Below are 16 crystals that contain silver with their formation energy and effective hole mass. The values were calculated with r2SCAN+D4, using the unnamed code. The mean atomic mass column comes from the formula, not from the calculations.

```
crystal             formation energy (eV/atom)  mean atomic mass (u)  hole mass (mₑ)
Na2Al3AgO6 (C2/m)                       -2.552                    28            1.08
Zn2AlAgO4 (I-42m)                       -1.848                    41            2.19
Zn2AlAgS2O2 (Fmm2)                      -1.357                    45            0.69
Ag2SO4 (Fddd)                           -1.029                    45            1.31
Zn2AlAgS4 (I-42m)                       -0.991                    49            0.70
Na2In3AgS6 (C2/m)                       -0.986                    58            0.50
Na2TlAgO2 (I4mm)                        -0.929                    65            0.49
AlAgSiS4 (I-4)                          -0.903                    42            1.44
Zn2GaAgS4 (I-42m)                       -0.856                    55            0.60
InAg2BS4 (I-4)                          -0.511                    59            0.77
CuAg3Br4 (P-43m)                        -0.499                    88            0.81
Ga2AgAsSe2 (I-4m2)                      -0.477                    80            0.15
Li4CuAgSb2 (R3m)                        -0.475                    55            0.16
Cu3AgBr4 (P-43m)                        -0.449                    77            0.67
AlAgSiTe4 (I-4)                         -0.279                    96            0.32
Ag3SI (R3)                              -0.255                    97            1.13
```

- As a tendency, a higher formation energy goes with a higher mean atomic mass.
- Li4CuAgSb2 and Na2TlAgO2 go against this. The formation energy of Li4CuAgSb2 is higher (-0.475 eV/atom against -0.929 eV/atom), but its mean atomic mass is lower (55 u against 65 u).
- The 5 crystals that contain oxygen have a mean formation energy of -1.543 eV/atom. For the others the mean is -0.607 eV/atom.